Lattice parameter c, volume per atom and effective electron mass, computed for crystals of space group P4/nmm that contain fluorine

We calculated lattice parameter c, volume per atom and effective electron mass for 10 crystals of space group P4/nmm that contain fluorine with LDA, using GPAW 26.7.0, and put the results in the table below.

```json
[
  {"crystal": "BaClF", "c (Å)": 7.0613, "volume per atom (Å³)": 21.7, "electron mass (mₑ)": 0.51},
  {"crystal": "BaBrF", "c (Å)": 7.2573, "volume per atom (Å³)": 23.6, "electron mass (mₑ)": 0.48},
  {"crystal": "BaCuSF", "c (Å)": 8.8969, "volume per atom (Å³)": 17.8, "electron mass (mₑ)": 0.48},
  {"crystal": "BaIF", "c (Å)": 7.6895, "volume per atom (Å³)": 26.8, "electron mass (mₑ)": 0.44},
  {"crystal": "BaCuSeF", "c (Å)": 8.9591, "volume per atom (Å³)": 19.1, "electron mass (mₑ)": 0.41},
  {"crystal": "BaAgSF", "c (Å)": 9.0685, "volume per atom (Å³)": 19.5, "electron mass (mₑ)": 0.34},
  {"crystal": "BaCuTeF", "c (Å)": 9.1378, "volume per atom (Å³)": 21.3, "electron mass (mₑ)": 0.32},
  {"crystal": "BaAgTeF", "c (Å)": 9.2790, "volume per atom (Å³)": 23.0, "electron mass (mₑ)": 0.25},
  {"crystal": "CaAgTeF", "c (Å)": 9.3396, "volume per atom (Å³)": 19.2, "electron mass (mₑ)": 0.22},
  {"crystal": "SrAgTeF", "c (Å)": 9.2723, "volume per atom (Å³)": 20.9, "electron mass (mₑ)": 0.21}
]
```

The largest effective electron mass in the table belongs to BaClF, at 0.51 mₑ, and the smallest to SrAgTeF, at 0.21 mₑ. Lattice parameter c and effective electron mass mostly pull in opposite directions in this table.

It doesn't hold for BaCuSF compared with BaIF. Its lattice parameter c is larger (8.8969 Å against 7.6895 Å), yet its effective electron mass, at 0.48 mₑ, is larger than that of BaIF, at 0.44 mₑ. Averaged over the 4 crystals that contain tellurium, effective electron mass comes to 0.25 mₑ. For all the others it's 0.44 mₑ.